Formation energy, density and volume per atom of crystals that contain bismuth

Using SevenNet 0.13.0 at the SevenNet-0 level, we calculated the formation energy, density and volume per atom of 11 crystals that contain bismuth. The values are listed below. Unlike the other columns, the mean atomic mass was not calculated. It is fixed by the formula of each crystal.

```
crystal     structure  formation energy (eV/atom)  density (g/cm³)  volume per atom (Å³)  mean atomic mass (u)
LaScAlBiO6        I-4                       -2.81            7.033                12.179                  51.6
La2AlBiO6      P4/mmm                       -2.39            7.032                14.399                  61.0
Be6BiAsP2        Fmm2                       -0.08            4.413                15.048                  40.0
BaNaZrBiO6      F-43m                       -2.19            6.137                15.059                  55.7
ScGe2BiO6        Amm2                       -1.58            5.372                15.307                  49.5
Sr2NbBiO6      P4/mmm                       -2.27            6.098                15.606                  57.3
PtBi        NiAs type                       -0.28           14.170                23.675                 202.0
PdPtBiI          P3m1                       -0.13           11.119                23.797                 159.3
ScBi        rock salt                       -0.69            7.629                27.636                 127.0
BaYbMg4Bi4       C2/m                       -0.57            6.257                33.004                 124.4
BaLiBi          P-6m2                       -0.87            5.704                34.279                 117.8
```

If the crystals are compared in pairs, the one with the higher density usually also has the higher mean atomic mass. LaScAlBiO6 and BaLiBi go against this tendency. The density is higher for LaScAlBiO6 (7.033 g/cm³) than for BaLiBi (5.704 g/cm³), whereas the mean atomic mass of LaScAlBiO6, 51.6 u, is lower than that of BaLiBi, 117.8 u. The heavier atoms of BaLiBi would on their own raise its density, but they take up more room than those of LaScAlBiO6, at 34.279 Å³ per atom compared with 12.179 Å³. As density is mean atomic mass over volume per atom, the larger volume decides the outcome. Although the density of BaNaZrBiO6 (6.137 g/cm³) is almost equal to that of BaYbMg4Bi4 (6.257 g/cm³), their mean atomic masses differ clearly, at 55.7 u and 124.4 u. At the top of the range for density is PtBi, with 14.170 g/cm³. At the bottom is Be6BiAsP2, with 4.413 g/cm³.